# Crystals of three elements, calculated minimum direct gaps

Below are minimum direct gaps for 6 crystals of three elements. These are calculated values, obtained with PBEsol in SIESTA. Relaxation of the structures was done earlier with HSE06, not with the method used here. The mean atomic mass needs no calculation. It is fixed by the formula.

| crystal | structure | minimum direct gap (eV) | mean atomic mass (u) |
|---|---|---|---|
| Li3NbO4 | I-43m | 4.055 | 22.22 |
| Ga2B3N5 | Cm | 3.769 | 24.19 |
| TiZnO3 | R-3 | 3.224 | 32.25 |
| Na3VTe4 | P-43m | 1.149 | 78.79 |
| CdPb4Te5 | C2/m | 0.983 | 157.92 |
| VAg3Te4 | P-43m | 0.497 | 110.62 |

Li3NbO4 and VAg3Te4 mark the two ends of the minimum direct gap range. The value is 4.055 eV for Li3NbO4 and 0.497 eV for VAg3Te4. The mean atomic mass and the minimum direct gap tend to move in opposite directions in this table. CdPb4Te5 and VAg3Te4 go against this tendency. CdPb4Te5 has the higher mean atomic mass of the two (157.92 u against 110.62 u). Yet its minimum direct gap is larger: 0.983 eV against 0.497 eV. Of the crystals listed, 3 contain tellurium. Their mean minimum direct gap is 0.876 eV, against 3.683 eV for the others.